### Band gap, lattice parameter a and density of states near the Fermi level of crystals of space group P-31m that contain oxygen

For 7 crystals of space group P-31m that contain oxygen, the table gives the band gap, lattice parameter a and density of states near the Fermi level that r2SCAN calculations in the unnamed plane-wave code yield.

| crystal | band gap (eV) | a (Å) | DOS within 0.2 eV of the Fermi level (states/eV per atom) |
|---|---|---|---|
| Y6O | 0.0 | 6.29 | 1.38 |
| Ti6O | 0.0 | 5.10 | 0.69 |
| Mn2ZnO6 | 0.0 | 4.83 | 0.41 |
| BaRu2O6 | 0.0 | 5.29 | 0.59 |
| CaCo2O6 | 0.0 | 4.81 | 0.55 |
| Sc6O | 0.0 | 5.70 | 1.44 |
| Ti6NO2 | 0.0 | 5.14 | 0.63 |

The smallest lattice parameter a belongs to CaCo2O6 (4.81 Å), the largest lattice parameter a to Y6O (6.29 Å). In most cases, a crystal with a larger lattice parameter a also shows a higher density of states near the Fermi level. BaRu2O6 runs against this tendency: its lattice parameter a is larger than that of Ti6O (5.29 Å against 5.10 Å), yet its density of states near the Fermi level is lower (0.59 states/eV per atom against 0.69 states/eV per atom).